The table collects the calculated Young's modulus, elastic constant C13 and elastic constant C12 of 12 crystals that contain iron, obtained with MACE-MPA-0 as implemented in MACE.

| crystal | Young's modulus (GPa) | C13 (GPa) | C12 (GPa) |
|---|---|---|---|
| Fe2Ni9Pt (P4/mmm) | 253.11 | 168.55 | 172 |
| MnFe2Co2Ni (P4/mmm) | 188.79 | 154.44 | 165 |
| FeCo3Si4 (R3) | 342.20 | 147.68 | 149 |
| Fe4CoNi2Cu (P4/mmm) | 163.48 | 135.17 | 63 |
| Al2FeRuO6 (R3) | 187.78 | 116.79 | 156 |
| Fe2Mo2N (P4/mmm) | 233.08 | 109.93 | 188 |
| AlFeBi2O6 (P4/mmm) | 217.91 | 82.43 | 57 |
| MnFeSi4 (I422) | 176.87 | 82.27 | 99 |
| Mn3GaFe3Si (R3m) | 193.06 | 78.32 | 110 |
| Fe3Cu3Sn2 (P-6m2) | 105.08 | 75.95 | 89 |
| Cr3Fe3Bi2 (P-6m2) | 49.34 | 28.49 | 26 |
| RbScFeN2 (P-4m2) | 35.19 | 7.20 | 49 |

Values of the Young's modulus range from 35.19 GPa for RbScFeN2 to 342.20 GPa for FeCo3Si4. Crystals with a higher Young's modulus tend to have a higher elastic constant C12 as well. One deviation is seen for AlFeBi2O6 compared with Al2FeRuO6: the Young's modulus is higher for AlFeBi2O6 (217.91 GPa) than for Al2FeRuO6 (187.78 GPa), whereas the elastic constant C12 of AlFeBi2O6 (57 GPa) is lower than that of Al2FeRuO6 (156 GPa). When the table is divided into the 3 crystals that contain silicon and the others, mean Young's moduli of 237.38 GPa and 159.31 GPa are found, respectively.

Whether all of these crystals can be made is not shown by calculations of this kind, and several exist only on paper.